The density and mean nearest-neighbour distance given below for 8 crystals of space group C2 come from calculations with GFN1-xTB in tblite. The mean atomic mass is not a result of the calculations but follows directly from the formula.

```
crystal         mean atomic mass (u)  density (g/cm³)  mean nearest-neighbour distance (Å)
ZrTi5C2N2                         38             5.49                                2.049
In2AsP                            84             5.11                                2.593
GaInAsP                           73             4.95                                2.462
Al2Ga2As3N                        54             4.59                                2.183
Ga2AsP                            61             4.39                                2.457
Al3Ga6InSb2P12                    51             3.75                                2.411
SiC3                              16             3.34                                1.670
Al2AsP                            40             3.09                                2.388
```

The mean nearest-neighbour distance is largest for In2AsP (2.593 Å) and smallest for SiC3 (1.670 Å). There is a general tendency for the mean atomic mass to be higher where the mean nearest-neighbour distance is larger. Al3Ga6InSb2P12 and Al2Ga2As3N go against this tendency: with a mean nearest-neighbour distance of 2.411 Å, Al3Ga6InSb2P12 exceeds Al2Ga2As3N (2.183 Å) in this respect, yet its mean atomic mass, 51 u, is lower than that of Al2Ga2As3N, 54 u.